## Table of maximum shift of a host atom, outward shift of the neighbours and maximum gap near the Fermi level for point defects in crystals that contain sulfur

For 6 point defects in crystals that contain sulfur I calculated the maximum shift of a host atom, outward shift of the neighbours and maximum gap near the Fermi level with PBE, using CP2K, and collected the results below.

```
crystal	crystal structure	defect	max. shift of a host atom (Å)	mean outward shift of neighbours (Å)	max. gap near the Fermi level (eV)
W2MoS6	–	Mo vacancy, sheet, cell of 35 atoms	0.070	0.056	0.7
WS2	–	W vacancy, sheet, cell of 35 atoms	0.076	0.062	0.7
LiYS2	R-3m	Li vacancy, cell of 27 atoms	0.085	0.075	2.1
PtS	P4_2/mmc	Pt vacancy, −0.75% biaxial strain in the (001) plane, cell of 31 atoms	0.166	-0.052	0.3
HfSeS	–	Hf vacancy, sheet, cell of 35 atoms	0.198	0.114	1.1
PdPtS4	–	Pd vacancy, sheet, cell of 35 atoms	0.632	-0.157	0.4
```

As a rule, though with exceptions, the maximum gap near the Fermi level is larger where the outward shift of the neighbours is larger. This does not hold for the Pt vacancy in PtS and the Pd vacancy in PdPtS4, though: the outward shift of the neighbours of the Pt vacancy in PtS is larger (-0.052 Å compared with -0.157 Å), yet its maximum gap near the Fermi level is smaller than that of the Pd vacancy in PdPtS4 (0.3 eV compared with 0.4 eV).